Calculated values of minimum direct gaps for crystals of space group Pnma

For 8 crystals of space group Pnma, the table gives the minimum direct gaps. The values come from calculations with HSE06@PBE, carried out in GPAW. The crystal structures had been relaxed beforehand with a different method, LDA. The mean atomic mass is not a result of the calculations. It follows directly from the formula.

```
crystal  minimum direct gap (eV)  mean atomic mass (u)
KNO3                        4.98                  20.2
NaNbO3                      4.14                  32.8
BaCO3                       6.38                  39.5
HfSnS3                      1.45                  78.7
BiSeCl                      2.26                 107.8
CsPbBr3                     3.68                 116.0
BiSeBr                      2.25                 122.6
BiSeI                       2.18                 138.3
```

- As a rule, a higher mean atomic mass goes with a smaller minimum direct gap, though the rule need not hold for every pair.
- CsPbBr3 and HfSnS3 form an exception. The mean atomic mass of CsPbBr3 (116.0 u) is higher than that of HfSnS3 (78.7 u). Even so, the minimum direct gap of CsPbBr3 (3.68 eV) is larger than that of HfSnS3 (1.45 eV).
- The 3 crystals that contain oxygen have a mean minimum direct gap of 5.17 eV. The others average 2.36 eV.
- Consider BiSeCl 2.26 eV, BiSeBr 2.25 eV, BiSeI 2.18 eV. These crystals differ in a single element from one group, and their minimum direct gap drops with every step down the group.